Values of elastic constant C33, shear modulus, elastic constant C13 and elastic constant C44 in crystals that contain hydrogen

The 9 crystals that contain hydrogen in the table below were calculated with PET-OMAD-S in UPET, and for each we give the elastic constant C33, shear modulus, elastic constant C13 and elastic constant C44.

| crystal | C33 (GPa) | shear modulus (GPa) | C13 (GPa) | C44 (GPa) |
|---|---|---|---|---|
| SrGaSiH (P3m1) | 62.02 | 38.6 | 26.1 | 41.0 |
| RbLiH2 (P4/mmm) | 41.15 | 12.1 | 5.7 | 10.3 |
| ZrZnH6 (R-3m) | 161.21 | 32.1 | 59.3 | 29.8 |
| KLi3H8N4 (I-4) | 46.31 | 6.4 | 7.0 | 1.5 |
| YH2Cl (P6/mmm) | 243.14 | 26.2 | 6.8 | 4.1 |
| AgHF2 (R-3m) | 74.50 | 3.8 | 49.5 | 4.1 |
| Cd2AsH (P4/mmm) | 114.46 | 24.0 | 46.0 | 22.1 |
| SrIn2H2 (P-3m1) | 47.41 | 23.6 | 16.7 | 25.4 |
| RbKH2 (P4/mmm) | 30.56 | 9.8 | 6.1 | 8.4 |

Crystals with a higher shear modulus mostly show a higher elastic constant C44 too, although not every pair need follow this. YH2Cl and RbLiH2 run against this pattern. YH2Cl has the higher shear modulus (26.2 GPa vs. 12.1 GPa), and still its elastic constant C44, 4.1 GPa, is lower than the 10.3 GPa found for RbLiH2. Looking at the shear modulus, the largest value belongs to SrGaSiH (38.6 GPa) and the smallest to AgHF2 (3.8 GPa).